## The calculated distance to the site's neighbours and maximum gap near the Fermi level of a set of point defects in crystals that contain sulfur

Here are 14 point defects in crystals that contain sulfur, each with its distance to the site's neighbours and maximum gap near the Fermi level as calculated using r2SCAN in the unnamed code.

```json
[
  {"crystal": "CuInS2", "crystal structure": "I-42d", "defect": "10% Cd", "mean distance to neighbours (Å)": 2.539, "max. gap near the Fermi level (eV)": 0.3},
  {"crystal": "Mg3Pb4Se4S3", "crystal structure": "R3m", "defect": "8.33% Sn", "mean distance to neighbours (Å)": 2.998, "max. gap near the Fermi level (eV)": 0.5},
  {"crystal": "Cu2ZnSnS4", "crystal structure": "I-42m", "defect": "Hf-doped, cell of 32 atoms", "mean distance to neighbours (Å)": 2.409, "max. gap near the Fermi level (eV)": 0.6},
  {"crystal": "TlS", "crystal structure": "I4/mcm", "defect": "Zn-doped, cell of 32 atoms", "mean distance to neighbours (Å)": 3.292, "max. gap near the Fermi level (eV)": 0.6},
  {"crystal": "In2Ag2Se3S", "crystal structure": "C2", "defect": "Zn-doped, cell of 32 atoms", "mean distance to neighbours (Å)": 2.427, "max. gap near the Fermi level (eV)": 0.6},
  {"crystal": "ZnHgS2", "crystal structure": "P6_3mc", "defect": "Cl-doped, cell of 32 atoms", "mean distance to neighbours (Å)": 2.784, "max. gap near the Fermi level (eV)": 0.7},
  {"crystal": "PbS", "crystal structure": "rock salt", "defect": "Ca-doped, cell of 54 atoms", "mean distance to neighbours (Å)": 2.892, "max. gap near the Fermi level (eV)": 0.8},
  {"crystal": "Ag2GeS3", "crystal structure": "Cmc2_1", "defect": "Sn-doped, cell of 36 atoms", "mean distance to neighbours (Å)": 2.422, "max. gap near the Fermi level (eV)": 0.9},
  {"crystal": "Pb7Te2S5", "crystal structure": "C2/m", "defect": "Sb-doped, cell of 28 atoms", "mean distance to neighbours (Å)": 2.967, "max. gap near the Fermi level (eV)": 0.9},
  {"crystal": "SrS3", "crystal structure": "Aea2", "defect": "12.5% Lu", "mean distance to neighbours (Å)": 3.026, "max. gap near the Fermi level (eV)": 1.0},
  {"crystal": "ZnCd2S3", "crystal structure": "Imm2", "defect": "I-doped, cell of 30 atoms", "mean distance to neighbours (Å)": 2.934, "max. gap near the Fermi level (eV)": 1.7},
  {"crystal": "ZnS", "crystal structure": "R3m", "defect": "Au-doped, cell of 30 atoms", "mean distance to neighbours (Å)": 2.454, "max. gap near the Fermi level (eV)": 2.1},
  {"crystal": "YS2", "crystal structure": "C2/m", "defect": "La-doped, cell of 24 atoms", "mean distance to neighbours (Å)": 2.913, "max. gap near the Fermi level (eV)": 2.2},
  {"crystal": "SiS2", "crystal structure": "I-42d", "defect": "Sn-doped, cell of 48 atoms", "mean distance to neighbours (Å)": 2.403, "max. gap near the Fermi level (eV)": 3.1}
]
```

As far as this table goes, the distance to the site's neighbours and the maximum gap near the Fermi level seem to be unrelated.